# Density of states near the Fermi level, work function and net spin moment per atom for a set of films with (111) faces

With PBE in SIESTA, the density of states near the Fermi level, work function and net spin moment per atom were calculated for 10 films with (111) faces. The table collects the results.

<table>
<tr><th>crystal</th><th>crystal structure</th><th>film</th><th>DOS within 0.2 eV of the Fermi level (states/eV per atom)</th><th>work function (eV)</th><th>net moment per atom (μB)</th></tr>
<tr><td>Ni(111)</td><td>–</td><td>12 Å, Ni at the surface</td><td>1.783</td><td>4.9</td><td>0.7</td></tr>
<tr><td>Ni2Pd(111)</td><td>–</td><td>12 Å, Pd at the surface</td><td>1.484</td><td>5.2</td><td>0.5</td></tr>
<tr><td>AlNi6Pt(111)</td><td>–</td><td>8 Å, Al at the surface</td><td>1.451</td><td>4.8</td><td>0.4</td></tr>
<tr><td>FeNi2(111)</td><td>–</td><td>12 Å, Fe at the surface</td><td>1.436</td><td>4.8</td><td>1.3</td></tr>
<tr><td>CoNi(111)</td><td>–</td><td>8 Å, Ni at the surface</td><td>1.406</td><td>4.7</td><td>1.2</td></tr>
<tr><td>Ni2Cu(111)</td><td>–</td><td>12 Å, Cu at the surface</td><td>1.292</td><td>5.0</td><td>0.4</td></tr>
<tr><td>Fe3Pt(111)</td><td>Cu3Au type</td><td>8.6 Å</td><td>1.215</td><td>4.6</td><td>2.2</td></tr>
<tr><td>Fe3Ni(111)</td><td>Cu3Au type</td><td>4.1 Å</td><td>1.118</td><td>4.5</td><td>2.3</td></tr>
<tr><td>Ni2Cu3(111)</td><td>–</td><td>10 Å, Ni at the surface</td><td>1.003</td><td>4.8</td><td>0.2</td></tr>
<tr><td>Co(111)</td><td>–</td><td>8 Å, Co at the surface</td><td>0.804</td><td>4.8</td><td>1.7</td></tr>
</table>

Crystals with a larger net spin moment per atom mostly have a smaller work function, though not every pair follows this. Not every pair follows this. Ni2Pd(111) has a larger net spin moment per atom than Ni2Cu3(111), 0.5 μB against 0.2 μB, yet its work function is larger: 5.2 eV against 4.8 eV. At the top end of the net spin moment per atom range stands Fe3Ni(111) with 2.3 μB. The bottom end is Ni2Cu3(111) with 0.2 μB. A mean net spin moment per atom of 1.9 μB is found for the 3 crystals that contain iron, and one of 0.7 μB for all others.